# Table of density and volume per atom for crystals that contain beryllium

Here are 14 crystals that contain beryllium with their density and volume per atom. The values come from rSCAN calculations run in VASP 6.6.1.

```
crystal,structure,density (g/cm³),volume per atom (Å³)
Be2C,antifluorite,2.486,6.69
BeO,zinc blende,3.049,6.81
BeO,wurtzite,3.043,6.83
BeO,P4_2/mnm,2.933,7.08
Be5Al4Fe2,C2/m,3.598,11.10
BeS,zinc blende,2.378,14.34
MgBe2As2,P-3m1,4.034,15.82
Be3Sb2,P-3m1,5.214,17.23
Be4TeSe3,P-43m,4.500,18.47
Be2TeSe,P-4m2,4.703,19.83
ZnBeSe2,P3m1,4.837,19.94
Be4Te3Se,P-43m,4.873,21.21
BeTe,zinc blende,5.013,22.63
BeCd2Te2S,I-4m2,5.252,27.46
```

- BeCd2Te2S has the highest density in the table at 5.252 g/cm³, and BeS the lowest at 2.378 g/cm³.
- Density and volume per atom tend to move together here. The crystals with a higher density mostly show a larger volume per atom.
- Compare BeO (zinc blende) and BeS: BeO (zinc blende) has a density of 3.049 g/cm³ and BeS one of 2.378 g/cm³, so BeO (zinc blende) has the higher density. Its volume per atom is smaller, though: 6.81 Å³ for BeO (zinc blende), 14.34 Å³ for BeS.
- The density follows from two numbers, the mean atomic mass and the volume per atom. Divide the first (in u) by the second (in Å³) and multiply by 1.6605 to get g/cm³.
- Look at Be3Sb2 and BeCd2Te2S: density of 5.214 g/cm³ and 5.252 g/cm³, nearly equal, volume per atom of 17.23 Å³ and 27.46 Å³, clearly not.